We calculate the density of states near the Fermi level, mean nearest-neighbour distance and density of 7 crystals of three elements with LDA in CP2K 2026.2, and the table below gives the results.

| crystal | structure | DOS within 0.2 eV of the Fermi level (states/eV per atom) | mean nearest-neighbour distance (Å) | density (g/cm³) |
|---|---|---|---|---|
| Ni3Pb2Se2 | R-3m | 0.64 | 2.4175 | 10.22 |
| LaCuAs2 | P4/nmm | 0.25 | 2.6860 | 7.37 |
| GaInSb2 | R-3m | 0.56 | 2.8784 | 7.16 |
| ZrMoTe8 | P422 | 0.30 | 2.8415 | 6.96 |
| In2SbN | P-4m2 | 0.40 | 2.3625 | 6.54 |
| ZrTeSe | P-3m1 | 0.24 | 2.7240 | 6.26 |
| BAsC2 | Pmm2 | 0.01 | 1.7360 | 5.12 |

The density tends to rise with the density of states near the Fermi level: where the density of states near the Fermi level is higher, the density is mostly higher too. In2SbN and LaCuAs2 go against this tendency: In2SbN has the higher density of states near the Fermi level (0.40 states/eV per atom against 0.25 states/eV per atom), yet its density is lower, 6.54 g/cm³ against 7.37 g/cm³. BAsC2 gives the lowest density of states near the Fermi level we find in this table, 0.01 states/eV per atom, while Ni3Pb2Se2 gives the highest density of states near the Fermi level, 0.64 states/eV per atom. Volumes from LDA tend to be slightly smaller than measured ones, which makes densities slightly too high.